Table of Debye temperature and shear modulus for crystals of space group R-3m

For 16 crystals of space group R-3m, the Debye temperature and shear modulus listed here were obtained from calculations with PET-OMat-S, carried out in UPET.

```
crystal,elastic Debye temperature (K),shear modulus (GPa)
ZnSnTe2,168,15
Ir4SiGe,203,35
CdSnS2,240,22
Nb2CrMo3,291,43
Ni3Au,316,59
CrW4,365,127
Fe6CoPt,407,80
Hf2PN,421,110
Ni6Pt,426,94
CoNi4Si10,432,45
Ti5Co,434,56
Li4SeS,444,27
MnCo2Ni2,494,98
TaNb3C4,613,160
Zr5CN4,630,137
ScAlN2,891,141
```

The values of shear modulus lie between 15 GPa, found for ZnSnTe2, and 160 GPa, found for TaNb3C4. The Debye temperature generally increases with the shear modulus. Where the shear modulus is higher, the Debye temperature is for the most part higher too.

Compare CrW4 and Li4SeS: the shear modulus is higher for CrW4 (127 GPa against 27 GPa), whereas the Debye temperature of CrW4 is lower (365 K against 444 K). This does not follow the tendency. Of the crystals listed, 3 contain nitrogen. Their mean shear modulus is 129 GPa, compared with 66 GPa for the others.